The formation energy and lattice parameter a shown here were calculated for 8 crystals of the Cu3Au type that contain zirconium with UPET at the PET-OMAD-S level. The mean atomic masses were not computed but derived from the formulas.

```
crystal  mean atomic mass (u)  formation energy (eV/atom)   a (Å)
ZrPt3                  169.12                       −1.05  3.9947
ZrIr3                  166.97                       −0.74  3.9319
ZrRh3                   99.99                       −0.71  3.9007
Zr3Si                   75.44                       −0.48  4.2390
ZrAl3                   43.04                       −0.47  4.0720
Zr3Al                   75.16                       −0.32  4.3274
ScZr3                   79.66                        0.00  4.4638
Zr3Hf                  113.04                        0.04  4.4493
```

Crystals with higher formation energies mostly have larger lattice parameters a as well. ZrRh3 and ZrPt3 go against this. ZrRh3 has the higher formation energy (−0.71 eV/atom against −1.05 eV/atom), yet its lattice parameter a, 3.9007 Å, is smaller than that of ZrPt3, 3.9947 Å. Zr3Hf and ZrPt3 mark the two ends of the range in formation energy, with 0.04 eV/atom and −1.05 eV/atom.